### Results for crystals with the zinc-blende structure: lattice parameter a, density and formation energy

This entry records lattice parameter a, density and formation energy of 12 crystals with the zinc-blende structure. The values were calculated with PET-OMAD-S, using UPET 0.3.1.

\begin{tabular}{lrrr}
\hline
crystal & a (Å) & density (g/cm³) & formation energy (eV/atom) \\
\hline
KCl & 6.96 & 1.470 & -1.8723 \\
AsTe & 6.55 & 4.797 & 0.5543 \\
PdGe & 5.54 & 6.980 & 0.0687 \\
WN & 4.62 & 13.297 & 0.0599 \\
SiGe & 5.54 & 3.944 & 0.0109 \\
InSi & 6.01 & 4.373 & 0.4897 \\
BaS & 6.97 & 3.325 & -1.8279 \\
PdSi & 5.38 & 5.728 & -0.0142 \\
HfN & 4.86 & 11.120 & -1.6020 \\
SiSn & 5.99 & 4.529 & 0.1398 \\
LuS & 5.87 & 6.795 & -1.5251 \\
SiPb & 6.18 & 6.630 & 0.4536 \\
\hline
\end{tabular}

The lattice parameter a ranged from 4.62 Å for WN to 6.97 Å for BaS. In most pairs of crystals, the one with the higher density had the smaller lattice parameter a.

SiPb and SiGe did not fit the tendency. SiPb had the higher density, 6.630 g/cm³ against 3.944 g/cm³, and still the larger lattice parameter a, 6.18 Å against 5.54 Å. Going down the group in SiGe 5.54 Å, SiSn 5.99 Å, SiPb 6.18 Å, the lattice parameter a increased at every step.